## Films that contain oxygen: band gap, ionisation energy and net spin moment per atom

For 13 films that contain oxygen, band gap, ionisation energy and net spin moment per atom were calculated with HSE06, using the unnamed code. The table gives the results.

```
crystal           crystal structure    film  band gap (eV)  ionisation energy (eV)  net moment per atom (μB)
Mg4VO5(001)                    I4/m   8.5 Å          1.581                    2.84                     0.300
MoO2(311)                  fluorite   8.9 Å          1.907                    5.43                     0.667
SrCoGe2O6(001)                 C2/c   7.9 Å          3.991                    6.61                     0.300
Nb2Cu3O8(001)                   P-1  17.3 Å          2.970                    8.63                     0.231
La2MgMnO6(11-20)                R-3  11.0 Å          3.231                    6.98                     0.300
NiWO4(010)                     P2/c   5.6 Å          4.122                    9.13                     0.333
MgVO3(010)                     Cmcm  20.3 Å          3.592                    6.66                     0.200
CoAs2O6(11-20)                P-31m   7.2 Å          3.436                    8.39                     0.333
BaY2NiO5(100)                  Immm   3.7 Å          3.511                    5.02                     0.222
CuWO4(001)                     P2/c   5.0 Å          3.197                    8.66                     0.167
Mn2As2O7(110)                  C2/m  10.4 Å          3.278                    7.01                     0.909
Ba2CuP2O8(001)                 C2/m  13.2 Å          3.644                    6.66                     0.077
NiMoO4(110)                    Cmcm   9.4 Å          3.028                    6.32                     0.333
```

0.909 μB for Mn2As2O7(110) is the largest net spin moment per atom listed. The smallest is 0.077 μB, for Ba2CuP2O8(001). Across these crystals, net spin moment per atom does not follow band gap in any clear way.